The table below lists the formation energy, density and mean nearest-neighbour distance of 10 crystals that contain iron, which we calculate with LDA in CP2K 2026.2. Unlike the other values, the mean atomic mass follows directly from the formula.

| crystal | structure | mean atomic mass (u) | formation energy (eV/atom) | density (g/cm³) | mean nearest-neighbour distance (Å) |
|---|---|---|---|---|---|
| CrFeB8 | C2/m | 19.43 | -0.28 | 4.6 | 1.759 |
| FeS | P4/nmm | 43.95 | -0.70 | 4.8 | 2.131 |
| Fe3NiAs4 | Pm | 65.74 | -0.29 | 8.6 | 2.278 |
| FeSi | P6/mmm | 41.97 | -0.35 | 5.6 | 2.344 |
| FeTeSe | Pmn2_1 | 87.47 | -0.26 | 8.0 | 2.406 |
| FeNi | CsCl type | 57.27 | 0.13 | 8.9 | 2.407 |
| FeNi | P4/mmm | 57.27 | -0.05 | 9.1 | 2.443 |
| FeTe | P4/nmm | 91.72 | 0.03 | 7.3 | 2.543 |
| Fe2CoSn3 | Cmmm | 87.79 | 0.04 | 8.9 | 2.552 |
| FeSn | P6/mmm | 87.28 | 0.04 | 8.6 | 2.602 |

The formation energy ranges from -0.70 eV/atom for FeS to 0.13 eV/atom for FeNi (CsCl type). In most cases, a higher formation energy goes together with a larger mean nearest-neighbour distance. Compare CrFeB8 with FeSi: CrFeB8 has the higher formation energy, -0.28 eV/atom against -0.35 eV/atom, while its mean nearest-neighbour distance of 1.759 Å is smaller than the 2.344 Å of FeSi. A further case is FeNi (CsCl type), which has a higher formation energy than FeTe (0.13 eV/atom and 0.03 eV/atom) but a mean nearest-neighbour distance that is smaller than the one for FeTe (2.407 Å versus 2.543 Å).

LDA typically underestimates volumes slightly, so the densities it gives are slightly too high.